### Effective electron mass, effective hole mass and minimum direct gap for a set of crystals that contain tellurium

Here we present effective electron mass, effective hole mass and minimum direct gap for 11 crystals that contain tellurium, all calculated with GLLB-SC in GPAW. Before the calculations, the structures were relaxed using r2SCAN+D3(BJ).

```
crystal,electron mass (mₑ),hole mass (mₑ),minimum direct gap (eV)
Mo4Te6SeS (Pm),0.791,1.550,0.8
WMoTe2S2 (Cm),0.581,1.462,1.6
Mo2TeS3 (P3m1),0.571,1.126,0.9
W2TeSe2S (Cm),0.536,0.984,1.6
W3MoTe2S6 (Pm),0.679,0.925,1.7
MoTeSe (P-6m2),0.675,0.895,0.7
W3MoTeS7 (Cm),0.596,0.847,1.9
Ga2TeSe (Cm),0.218,0.464,1.8
Al2Ga6Te3Se3S2 (Pm),0.565,0.416,1.8
Ga2TeSe (P6_3mc),0.139,0.292,1.1
BiSbTe3 (C2/m),0.118,0.144,0.6
```

The effective electron mass is largest for Mo4Te6SeS (0.791 mₑ) and smallest for BiSbTe3 (0.118 mₑ). Crystals with a larger effective electron mass tend to have a larger effective hole mass as well.

For W3MoTe2S6 and WMoTe2S2 the pattern is reversed: W3MoTe2S6 leads in effective electron mass (0.679 mₑ against 0.581 mₑ), yet its effective hole mass is smaller (0.925 mₑ against 1.462 mₑ). On average, the effective electron mass is 0.649 mₑ for the 6 crystals that contain molybdenum and 0.315 mₑ for the others.